## Calculated mean nearest-neighbour distance and density of crystals that contain tantalum

We consider 8 crystals that contain tantalum. Their mean nearest-neighbour distance and density were calculated at the PBEsol level with Quantum ESPRESSO 7.5 and are listed in the table. The column for the mean atomic mass is derived from the formula rather than from the calculations.

| crystal | mean nearest-neighbour distance (Å) | density (g/cm³) | mean atomic mass (u) |
|---|---|---|---|
| Ta4C3N (Pm-3m) | 2.212 | 14.85 | 97 |
| TaWSi2C4 (P3m1) | 1.941 | 8.25 | 59 |
| Zr2TaB6 (R-3m) | 2.023 | 8.17 | 48 |
| TaNbN2 (Fdd2) | 2.208 | 11.78 | 75 |
| Ta3Nb2VN3 (Cm) | 2.085 | 11.96 | 91 |
| TaSnPb2O6 (Fm-3m) | 2.182 | 9.92 | 81 |
| TaNbO5 (Cm) | 1.883 | 6.07 | 51 |
| TiTa2VB4 (P2/m) | 2.204 | 9.41 | 63 |

A larger mean nearest-neighbour distance is mostly accompanied by a higher density in this set, though not in every case. An example that departs from the trend is TiTa2VB4. Its mean nearest-neighbour distance of 2.204 Å lies above the 2.085 Å of Ta3Nb2VN3, yet its density is lower: 9.41 g/cm³ against 11.96 g/cm³. A similar mean nearest-neighbour distance does not imply a similar density, as Ta4C3N and TiTa2VB4 show: 2.212 Å and 2.204 Å in mean nearest-neighbour distance, but 14.85 g/cm³ and 9.41 g/cm³ in density.